The table lists effective hole masses for 10 crystals that contain germanium, calculated with LDA in GPAW. Lattice parameters and atomic positions come from an earlier relaxation with r2SCAN. Mean atomic masses are taken from the formulas, not from the calculations.

| crystal | structure | hole mass (mₑ) | mean atomic mass (u) |
|---|---|---|---|
| Ti2SiGeO8 | I-4m2 | 1.8 | 27.04 |
| SiGeO4 | P2_1 | 2.6 | 27.45 |
| Si2GeSnO8 | C2 | 3.3 | 31.29 |
| Hf3Si6Ge3N16 | P1 | 2.2 | 40.93 |
| Sc2GeS4 | Cccm | 1.1 | 41.54 |
| GeSnO4 | Cmmm | 1.3 | 42.56 |
| CsGeF3 | R3c | 1.2 | 52.51 |
| HfGeO4 | Cmmm | 1.7 | 52.52 |
| GeSnN2 | Ima2 | 0.6 | 54.84 |
| ZrPtGe | half-Heusler | 0.4 | 119.64 |

The largest effective hole mass in the table belongs to Si2GeSnO8 (3.3 mₑ), the smallest effective hole mass to ZrPtGe (0.4 mₑ). Crystals with a larger effective hole mass tend to have a lower mean atomic mass. Against the trend, HfGeO4, although its effective hole mass (1.7 mₑ) is larger than that of Sc2GeS4 (1.1 mₑ), has a mean atomic mass of 52.52 u, which is higher than the 41.54 u of Sc2GeS4. For the 4 entries that contain silicon, the mean effective hole mass is 2.5 mₑ, compared with 1.1 mₑ for all other entries.